Table contents: formation energy, band gap and effective electron mass of 16 crystals that contain gallium, from LDA calculations performed with VASP. Mean atomic mass is determined by the formula and was not computed.

| crystal | formation energy (eV/atom) | band gap (eV) | mean atomic mass (u) | electron mass (mₑ) |
|---|---|---|---|---|
| YGaBiN3 (P3m1) | -0.533 | 0.486 | 68.3 | 0.16 |
| GaInCd3SnO8 (Cm) | -1.697 | 0.389 | 54.9 | 0.14 |
| AlGaIn4N6 (P3m1) | -0.472 | 0.365 | 53.3 | 0.07 |
| TaGaO4 (C2) | -2.606 | 3.297 | 52.4 | 0.78 |
| Ba2ScGaO4F2 (I4/mmm) | -3.375 | 3.527 | 49.1 | 0.50 |
| GdGa3O6 (R3) | -2.595 | 2.883 | 46.2 | 0.30 |
| ScGaInN3 (P2_1) | -0.962 | 2.209 | 45.3 | 0.42 |
| Y2ScGaN4 (R-3m) | -1.642 | 0.440 | 43.6 | 0.30 |
| Sc3GaIn2N6 (C2/m) | -1.145 | 0.499 | 43.2 | 0.23 |
| Ga3InO6 (R3) | -2.146 | 2.378 | 42.0 | 0.22 |
| Ga2BP3 (Cc) | -0.326 | 0.957 | 40.5 | 0.29 |
| Al3GaAsP3 (R3m) | -0.514 | 1.241 | 39.8 | 0.33 |
| Sc6GaInN8 (Immm) | -1.739 | 0.456 | 35.4 | 0.22 |
| ZnGa2SiO6 (I4/m) | -1.921 | 1.038 | 32.9 | 0.36 |
| Zn2Al3GaO8 (Cm) | -2.658 | 2.469 | 29.2 | 0.32 |
| Al5GaN6 (P4/mmm) | -1.421 | 2.758 | 24.1 | 0.51 |

A larger band gap is mostly accompanied by a larger effective electron mass. Compared with ScGaInN3, GdGa3O6 has a larger band gap (2.883 eV against 2.209 eV), while its effective electron mass is smaller (0.30 mₑ against 0.42 mₑ).